For 7 crystals of space group Pmm2, the density and volume per atom were calculated with r2SCAN+D3(BJ)-ATM, using the unnamed code, and are collected in the table that follows. Unlike the other columns, the mean atomic mass is not calculated but obtained from the formula of each crystal.

```
crystal    density (g/cm³)  mean atomic mass (u)  volume per atom (Å³)
TaWMo2N4             12.43                  76.6                 10.23
ScAlIn2N4             6.62                  44.7                 11.22
Sc3InN4               4.66                  38.2                 13.62
TaWMo2P4              9.65                  85.1                 14.63
TaWMo2As4            10.90                 107.0                 16.30
ReW3S8                7.58                  82.9                 18.14
CdHgTeSe              6.79                 129.9                 31.77
```

In most cases, the crystals whose volume per atom is larger are also those whose mean atomic mass is higher. Consider, as a counterexample, Sc3InN4 and TaWMo2N4. The volume per atom is 13.62 Å³ for Sc3InN4 and 10.23 Å³ for TaWMo2N4, whereas the mean atomic mass is 38.2 u and 76.6 u, so the mean atomic mass of Sc3InN4 is lower despite its larger volume per atom. The mean volume per atom is 11.69 Å³ among the 3 crystals that contain nitrogen and 20.21 Å³ among the rest. The volume per atom ranges from 10.23 Å³ for TaWMo2N4 to 31.77 Å³ for CdHgTeSe.